The values in the following table are the density and volume per atom of 9 crystals of space group P31m. I obtained them from PBEsol calculations carried out in VASP. Of the quantities listed, only the mean atomic mass is not a calculated value, because it is given by the formula.

```
crystal,mean atomic mass (u),density (g/cm³),volume per atom (Å³)
PdBi2,174.8,11.586,25.1
Al3Tl3SbAs2P3,88.2,5.657,25.9
Sr3Zn6Sb3As2P,80.1,5.584,23.8
Al2Ga3InAs3N3,53.7,5.267,16.9
Ga5SbAs6,76.7,5.253,24.2
Al2GaIn3Sb6,99.9,5.227,31.7
AlGa3In2As6,76.3,5.177,24.5
Zn6SeS5,52.6,4.427,19.7
Al3B3SbP2N3,28.3,3.817,12.3
```

Where one crystal has a higher mean atomic mass than another, its volume per atom is usually larger too. The volume per atom of Sr3Zn6Sb3As2P is smaller than that of AlGa3In2As6 (23.8 Å³ against 24.5 Å³), even though Sr3Zn6Sb3As2P has the higher mean atomic mass (80.1 u against 76.3 u). The volume per atom ranges from 12.3 Å³ for Al3B3SbP2N3 to 31.7 Å³ for Al2GaIn3Sb6.